For this report, 16 crystals that contain sulfur were studied. Their density, volume per atom and band gap, as calculated with PBEsol in VASP 6.6.1, are shown in the table.

\begin{tabular}{lrrrr}
\hline
crystal & structure & density (g/cm³) & volume per atom (Å³) & band gap (eV) \\
\hline
Ta2CS & P6\_3/mmc & 12.65 & 13.33 & 0.00 \\
Fe4SeS5 & C2 & 5.67 & 13.54 & 0.00 \\
Zn2Pb4TeSe4S & Amm2 & 7.58 & 26.21 & 0.00 \\
ZnHg3S4 & Amm2 & 6.93 & 23.82 & 0.00 \\
CoS & P6\_3/mmc & 5.30 & 14.26 & 0.00 \\
SnSO & P4/nmm & 5.91 & 15.62 & 0.00 \\
Li2NbOsS6 & R-3 & 4.76 & 17.08 & 0.00 \\
Sn3TeSe4S & Cm & 5.81 & 26.40 & 0.31 \\
Cd4TeS3 & Pmm2 & 5.20 & 26.89 & 0.37 \\
Cd4Te2SeS & Pmm2 & 5.61 & 30.17 & 0.41 \\
SnBiPS6 & R3 & 4.72 & 21.55 & 0.43 \\
MgCd5Se4S2 & P3m1 & 5.00 & 26.73 & 0.76 \\
MgZn2CdSe2S2 & Cm & 4.41 & 23.02 & 1.55 \\
Mg2Zn2CdS5 & R3m & 3.47 & 21.63 & 1.71 \\
Mg6TeSe2S3 & Cm & 2.89 & 25.29 & 1.92 \\
Al2PbS4 & Cccm & 4.11 & 22.50 & 2.59 \\
\hline
\end{tabular}

As a rough trend, the density is lower for crystals whose band gap is larger. Sn3TeSe4S departs from this tendency: its band gap is larger than that of Li2NbOsS6 (0.31 eV against 0.00 eV), yet its density is higher (5.81 g/cm³ against 4.76 g/cm³). For the crystals that contain magnesium, 4 in total, the mean band gap is 1.48 eV. For the rest it is 0.34 eV. The band gaps from PBEsol are usually below the measured band gaps.